Crystals of three elements, computed minimum optical phonon frequency, formation energy and Fermi velocity

The table lists minimum optical phonon frequency, formation energy and Fermi velocity for 10 crystals of three elements, calculated with r2SCAN in the unnamed plane-wave code.

```
crystal	min. optical phonon at Γ (cm⁻¹)	formation energy (eV/atom)	mean Fermi velocity (×10⁵ m/s)
MnAlNi2 (Heusler)	194.68	-0.509	4.33
NiPbC (half-Heusler)	-183.23	1.539	5.58
Ta2AlCu (P4/mmm)	95.34	-0.087	3.76
Nb2RuMo (P4/mmm)	123.83	-0.272	4.29
AlInBi2 (Amm2)	35.26	0.109	9.04
FeNiSb (half-Heusler)	179.11	-0.026	2.43
InAuSb2 (P-4m2)	37.50	0.006	6.98
MnPdO2 (R-3m)	134.73	-1.428	2.99
TaVC2 (R3m)	128.52	-0.131	3.75
HfWC (P3m1)	116.93	-0.487	2.39
```

At the top of the minimum optical phonon frequency range is MnAlNi2 with 194.68 cm⁻¹. At the bottom is NiPbC with -183.23 cm⁻¹. Formation energy and minimum optical phonon frequency tend to move in opposite directions: where formation energy is higher, minimum optical phonon frequency is usually lower. FeNiSb and HfWC go against this tendency. FeNiSb has the higher formation energy (-0.026 eV/atom against -0.487 eV/atom), yet its minimum optical phonon frequency is higher: 179.11 cm⁻¹ against 116.93 cm⁻¹. Mean minimum optical phonon frequency: 20.74 cm⁻¹ for the 3 crystals that contain carbon, 114.35 cm⁻¹ for the rest. Negative entries in the phonon table stand for imaginary frequencies. Where one appears, the structure is not stable in this form.